# Distance to the site's neighbours and change in volume per atom of point defects in crystals that contain tin

Using GPAW 26.7.0 at the PBEsol level, we calculated the distance to the site's neighbours and change in volume per atom of 12 point defects in crystals that contain tin. The values are listed below.

| crystal | crystal structure | defect | mean distance to neighbours (Å) | change in volume (%) |
|---|---|---|---|---|
| Sn4Se3S5 | Cm | 25% Bi | 2.773 | 3.37 |
| Cu2ZnSnS4 | I-4 | 12.5% Cl | 2.590 | 3.04 |
| Ge5SnN8 | R-3m | O-doped, cell of 28 atoms | 2.110 | 1.41 |
| SnS | rock salt | Pb-doped, cell of 32 atoms | 2.916 | 0.55 |
| Cd3SnS4 | Cmmm | 6.25% As | 2.733 | -0.02 |
| Si10GeSn | Cm | P-doped, cell of 36 atoms | 2.372 | -0.46 |
| Si3Ge3Sn2 | Cm | 12.5% As | 2.563 | -0.69 |
| Sn2TeS | R-3m | P-doped, cell of 28 atoms | 2.805 | -0.93 |
| Si2SnC3 | P3m1 | N-doped, cell of 24 atoms | 2.040 | -0.96 |
| Ge7Sn | R3m | Ga-doped, cell of 32 atoms | 2.441 | -1.63 |
| SiGe5Sn2 | I-4 | B-doped, cell of 32 atoms | 2.131 | -2.87 |
| Cd3Ag3Sn2 | Pmm2 | 25% Ga | 3.015 | -3.37 |

Cd3Ag3Sn2 with 25% Ga has the largest distance to the site's neighbours in the table, at 3.015 Å, whereas the smallest distance to the site's neighbours belongs to N-doped Si2SnC3, at 2.040 Å. No clear trend links the distance to the site's neighbours to the change in volume per atom in these results. Although the distance to the site's neighbours of O-doped Ge5SnN8 (2.110 Å) is almost equal to that of B-doped SiGe5Sn2 (2.131 Å), their changes in volume per atom differ clearly, at 1.41 % and -2.87 %.